Computed band gap and ionisation energy of films with (101) faces

The table lists band gap and ionisation energy for 8 films with (101) faces. All values were calculated with LAK in VASP. The crystal structures were relaxed beforehand with PBEsol.

| crystal | crystal structure | film | band gap (eV) | ionisation energy (eV) |
|---|---|---|---|---|
| GaTlTe2(101) | I4/mcm | 10.5 Å | 0.869 | 4.82 |
| NaMgAs(101) | P4/nmm | 11.2 Å | 0.872 | 5.04 |
| Ge3Se2O4(101) | – | 7 Å, Se at the surface | 1.147 | 5.53 |
| PtS(101) | P4_2/mmc | 12.1 Å | 0.838 | 5.54 |
| Ge3S2O4(101) | – | 7 Å, S at the surface | 1.638 | 6.63 |
| Ti2SeO3(101) | – | 10 Å, Se at the surface | 1.265 | 6.74 |
| TiO2(101) | – | 10 Å, O at the surface | 2.630 | 7.15 |
| GeO2(101) | – | 7 Å, O at the surface | 3.079 | 7.78 |

GeO2(101) and GaTlTe2(101) mark the two ends of the range in ionisation energy, with 7.78 eV and 4.82 eV. On the whole, band gap follows ionisation energy: where the ionisation energy is higher, the band gap tends to be larger. Compare PtS(101) with NaMgAs(101). PtS(101) has the higher ionisation energy, 5.54 eV against 5.04 eV, and still its band gap of 0.838 eV is smaller than the 0.872 eV of NaMgAs(101).